This entry gives electronic permittivity, formation energy, mean nearest-neighbour distance and band gap for 8 crystals of space group F-43m. The values come from LDA calculations in VASP 6.6.1.

| crystal | electronic relative permittivity | formation energy (eV/atom) | mean nearest-neighbour distance (Å) | band gap (eV) |
|---|---|---|---|---|
| BaSrZrTiO6 | 5.51 | -3.617 | 2.139 | 2.4 |
| BaCaScTaO6 | 4.94 | -3.543 | 2.151 | 3.1 |
| BaNaZrTaO6 | 4.96 | -3.330 | 2.166 | 2.6 |
| BaSrTiSnO6 | 5.08 | -3.082 | 2.128 | 3.1 |
| BaSrZrPdO6 | 6.45 | -2.808 | 2.143 | 1.4 |
| MgZrAlIr | 19.33 | -0.683 | 2.752 | 1.0 |
| CaMgFeH6 | 5.57 | -0.616 | 1.733 | 1.5 |
| MgZrInIr | 20.09 | -0.547 | 2.819 | 0.8 |

- Electronic permittivity ranges from 4.94 for BaCaScTaO6 to 20.09 for MgZrInIr.
- The electronic permittivity mostly runs against the band gap. A larger band gap tends to mean a lower electronic permittivity.
- Compare BaSrTiSnO6 with BaNaZrTaO6. BaSrTiSnO6 has the larger band gap (3.1 eV against 2.6 eV), but its electronic permittivity is higher (5.08 against 4.96).